**Point defects in crystals that contain oxygen: maximum atomic spin moment and maximum gap near the Fermi level**

Here we have 13 point defects in crystals that contain oxygen, and for each one the maximum atomic spin moment and maximum gap near the Fermi level were calculated with rVV10, using VASP 6.6.1. The starting point is a set of structures relaxed with r2SCAN, a different method from the one behind these results.

| crystal | crystal structure | defect | max. spin moment of an atom (μB) | max. gap near the Fermi level (eV) |
|---|---|---|---|---|
| SiO2 | P4_12_12 | Pt-doped, cell of 24 atoms | 0.9 | 2.9 |
| LiLa2FeO6 | R-3 | Ir-doped, cell of 40 atoms | 2.2 | 0.3 |
| Ba3Nb2O8 | R-3m | Hf-doped, cell of 26 atoms | 0.2 | 4.1 |
| Zr3HfO8 | Amm2 | Nb-doped, cell of 24 atoms | 0.7 | 3.3 |
| YGaO3 | P6_3cm | Cd-doped, cell of 30 atoms | 0.1 | 2.6 |
| YAlO3 | R32 | Y interstitial, cell of 41 atoms | 0.3 | 2.4 |
| SrTiO3 | I4/mcm | Ba-doped, cell of 40 atoms | 0.2 | 1.4 |
| ZrO2 | Pca2_1 | 25% Ca | 0.5 | 3.3 |
| LaYH6O6 | P-6 | Li interstitial, cell of 29 atoms | 0.1 | 2.9 |
| GaBO3 | R-3c | Sn-doped, cell of 40 atoms | 0.4 | 2.8 |
| GeO2 | Pbcn | 12.5% Ag | 0.3 | 0.9 |
| Ga3InCu4O8 | P2/m | Cu vacancy (site 1 of 2), cell of 31 atoms | 0.1 | 1.0 |
| MgSiO3 | R-3 | Ga-doped, cell of 40 atoms | 0.1 | 5.5 |

Ga-doped MgSiO3 comes out with the largest maximum gap near the Fermi level in the table, 5.5 eV, while Ir-doped LiLa2FeO6 has the smallest, 0.3 eV. Knowing the maximum gap near the Fermi level of a crystal here doesn't tell you much about its maximum atomic spin moment, since the two aren't related in any obvious way.